In a series of CP2K calculations with LDA, the maximum zone-centre phonon frequency without LO shift, band gap and minimum optical phonon frequency were determined for 8 crystals of space group R-3, and the table summarizes the outcome.

| crystal | max. phonon at Γ, no LO shift (cm⁻¹) | band gap (eV) | min. optical phonon at Γ (cm⁻¹) |
|---|---|---|---|
| Y2ScAlO6 | 740 | 4.369 | 116.93 |
| Sc2SnPbO6 | 680 | 3.142 | 64.28 |
| Y2SnPbO6 | 630 | 3.058 | 74.71 |
| La2SnPbO6 | 595 | 2.067 | 89.21 |
| SnPbBi2O6 | 592 | 1.379 | 66.70 |
| CaPbO3 | 557 | 1.904 | 105.15 |
| Si | 488 | 0.000 | 131.02 |
| Ge | 269 | 0.000 | 64.06 |

On the whole, the maximum zone-centre phonon frequency without LO shift is higher where the band gap is larger, even if not every pair of crystals follows this pattern. Not all crystals follow the trend, as CaPbO3 and SnPbBi2O6 show. The band gap is larger for CaPbO3 (1.904 eV versus 1.379 eV), but the maximum zone-centre phonon frequency without LO shift of CaPbO3, 557 cm⁻¹, is lower than that of SnPbBi2O6, 592 cm⁻¹. Along the series Sc2SnPbO6 3.142 eV, Y2SnPbO6 3.058 eV, La2SnPbO6 2.067 eV, in which a single element is replaced by the next heavier member of its group, the band gap falls at every step.